Calculations with PBEsol in the unnamed code supply the density, volume per atom and minimum optical phonon frequency of 8 crystals of space group Imm2, which the following table sets side by side. We take the mean atomic mass straight from each formula rather than from the calculations.

| crystal | mean atomic mass (u) | density (g/cm³) | volume per atom (Å³) | min. optical phonon at Γ (cm⁻¹) |
|---|---|---|---|---|
| Cu2GeS3 | 49.3 | 4.561 | 17.953 | 68.18 |
| VWN2 | 65.7 | 11.816 | 9.233 | 246.51 |
| AgSi2P3 | 42.8 | 3.725 | 19.089 | 50.63 |
| Ga2AsN3 | 42.7 | 5.635 | 12.592 | 56.56 |
| YSc3InN5 | 40.9 | 5.617 | 12.080 | 101.13 |
| Ga2Te3 | 104.4 | 5.662 | 30.635 | 22.72 |
| Zn4CdSe4S | 72.2 | 5.265 | 22.769 | 43.52 |
| SiGe5 | 65.2 | 4.860 | 22.280 | 76.00 |

VWN2 has the highest minimum optical phonon frequency in the table, 246.51 cm⁻¹, while Ga2Te3 has the lowest, 22.72 cm⁻¹. Sort the crystals by volume per atom, and their minimum optical phonon frequencies mostly run the other way. With a volume per atom of 22.280 Å³, SiGe5 outranks Ga2AsN3 at 12.592 Å³. Its minimum optical phonon frequency, however, comes out higher: 76.00 cm⁻¹ for SiGe5 against 56.56 cm⁻¹ for Ga2AsN3. On average, the minimum optical phonon frequency comes to 134.73 cm⁻¹ for the 3 crystals that contain nitrogen and to 52.21 cm⁻¹ for the rest.